## Point defects in crystals that contain zirconium: defect formation energy and gap between filled and empty levels

The table lists defect formation energy and gap between filled and empty levels for 9 point defects in crystals that contain zirconium, calculated with PBE+D3(BJ) in GPAW.

| crystal | crystal structure | defect | defect formation energy (eV) | gap between filled and empty levels (eV) |
|---|---|---|---|---|
| ZrHfSeS3 | P3m1 | Li interstitial, cell of 25 atoms | -1.890 | 0.000 |
| ZrHf2Se2S4 | C2/m | S-on-Se antisite, cell of 27 atoms | -0.545 | 0.613 |
| ZrHfSe2S2 | Pm | S-on-Se antisite (next to 2 Hf and 1 Zr), cell of 24 atoms | -0.516 | 0.516 |
| ZrHf2SeS5 | P3m1 | Zr-on-Hf antisite (next to 6 S), cell of 36 atoms | 0.037 | 0.349 |
| ZrSnSe4 | P-3m1 | Se vacancy (next to 3 Sn), cell of 23 atoms | 1.442 | 0.068 |
| ZrSnSeS3 | P3m1 | S vacancy (site 3 of 3), cell of 23 atoms | 1.901 | 0.455 |
| ZrS2 | CdI2 type | Zr vacancy, cell of 26 atoms | 1.982 | 0.967 |
| ZrNCl | R-3m | Cl vacancy, cell of 23 atoms | 3.769 | 0.000 |
| Zr2Hf2Se7S | Pm | S-on-Hf antisite (next to 6 Se), cell of 24 atoms | 5.200 | 0.523 |

Gap between filled and empty levels and defect formation energy show no clear relation in this table. With gap between filled and empty levels values of 0.516 eV and 0.523 eV, the S-on-Se antisite in ZrHfSe2S2 and the S-on-Hf antisite in Zr2Hf2Se7S are close, yet their defect formation energy differs clearly: -0.516 eV against 5.200 eV.

The defects are neutral, and their energies refer to atoms exchanged with the pure elements.